### Mean nearest-neighbour distance, density and band gap of crystals of space group I-4: calculated values

The following table holds the mean nearest-neighbour distance, density and band gap of 12 crystals of space group I-4. The values come from calculations in GPAW with PBE.

| crystal | mean nearest-neighbour distance (Å) | density (g/cm³) | band gap (eV) |
|---|---|---|---|
| Ca2MgGe2Pb | 3.011 | 4.369 | 0.00 |
| GaTlCu2S4 | 2.360 | 5.187 | 0.00 |
| Cu2GePbSe4 | 2.524 | 5.726 | 0.00 |
| Cu2SnPbSe4 | 2.545 | 5.777 | 0.00 |
| NaGe2BiP4 | 2.459 | 4.315 | 0.16 |
| Cu2SiPbSe4 | 2.454 | 5.547 | 0.66 |
| In2CdSe4 | 2.641 | 5.177 | 0.96 |
| SiGe4SnN8 | 1.838 | 5.431 | 1.42 |
| SnO2 | 1.960 | 3.432 | 2.27 |
| CaZrTiPbO6 | 2.109 | 6.216 | 2.53 |
| ZrHfSi2O8 | 1.754 | 6.262 | 4.26 |
| AlAsO4 | 1.721 | 2.701 | 4.26 |

Ordering the crystals by band gap shows that the mean nearest-neighbour distance is generally smaller where the band gap is larger. The tendency does not hold for In2CdSe4 compared with GaTlCu2S4. Although the band gap of In2CdSe4 is larger, at 0.96 eV against 0.00 eV, its mean nearest-neighbour distance of 2.641 Å is larger than the 2.360 Å of GaTlCu2S4. The series Cu2SiPbSe4 2.454 Å, Cu2GePbSe4 2.524 Å, Cu2SnPbSe4 2.545 Å varies a single element down its group. Each step raises the mean nearest-neighbour distance.

Measured band gaps are usually larger than those from PBE. With PBE, calculated volumes are usually a little too large, which makes the densities a little too low.